The values below are mean nearest-neighbour distance and band gap of 9 films with (010) faces that contain oxygen, computed with PBEsol as implemented in GPAW.

```
crystal       crystal structure                    film  mean nearest-neighbour distance (Å)  band gap (eV)
NbVO5(010)                   Cm                   7.4 Å                                 1.73          1.932
WMoO4(010)                 Cmmm                   3.5 Å                                 1.95          0.000
AlInO3(010)                  Cc                   9.1 Å                                 1.81          2.089
TiNbO4(010)                Cmmm                  13.5 Å                                 1.94          0.000
TiO2(010)                  Pbca                   9.2 Å                                 1.85          2.611
Ti2SO(010)                 Imm2                   9.2 Å                                 2.12          0.000
Ta2S2O3(010)                  –  13 Å, S at the surface                                 2.03          0.000
HfO2(010)                P2_1/c                  10.3 Å                                 2.03          1.878
HfTiO4(010)            P2_12_12                   7.6 Å                                 1.91          2.637
```

The band gap generally runs against the mean nearest-neighbour distance: a larger mean nearest-neighbour distance mostly comes with a smaller band gap. Compare HfTiO4(010) and NbVO5(010): the mean nearest-neighbour distance is 1.91 Å for HfTiO4(010) and 1.73 Å for NbVO5(010), yet the band gap of HfTiO4(010), 2.637 eV, is larger than that of NbVO5(010), 1.932 eV.